### Table of volume per atom and band gap for crystals of space group C2/c

Listed below are the calculated volume per atom and band gap of 8 crystals of space group C2/c. The calculations were done with r2SCAN in VASP. No calculation is needed for the mean atomic mass, which follows from the formula.

| crystal | volume per atom (Å³) | band gap (eV) | mean atomic mass (u) |
|---|---|---|---|
| Li7TaAs4 | 18.55 | 1.891 | 44.10 |
| NaCaBO3 | 12.20 | 3.942 | 20.31 |
| Li7NbAs4 | 18.58 | 1.670 | 36.76 |
| Li7VAs4 | 17.78 | 1.172 | 33.27 |
| LiNbO3 | 11.96 | 4.056 | 29.57 |
| PdSb2 | 26.01 | 0.299 | 116.65 |
| NaSbS2 | 24.11 | 1.113 | 52.22 |
| HfNb3N4 | 10.85 | 0.000 | 64.15 |

Of all entries, LiNbO3 shows the largest band gap, at 4.056 eV, while HfNb3N4 shows the smallest band gap, at 0.000 eV. In most cases, a larger band gap goes together with a lower mean atomic mass. A comparison of Li7TaAs4 with Li7VAs4 runs against this tendency: Li7TaAs4 has a larger band gap (1.891 eV against 1.172 eV), and yet its mean atomic mass, 44.10 u, is higher than the 33.27 u of Li7VAs4. Consider Li7VAs4 1.172 eV, Li7NbAs4 1.670 eV, Li7TaAs4 1.891 eV. Here one element is exchanged for the one below it in the same group, and each exchange raises the band gap.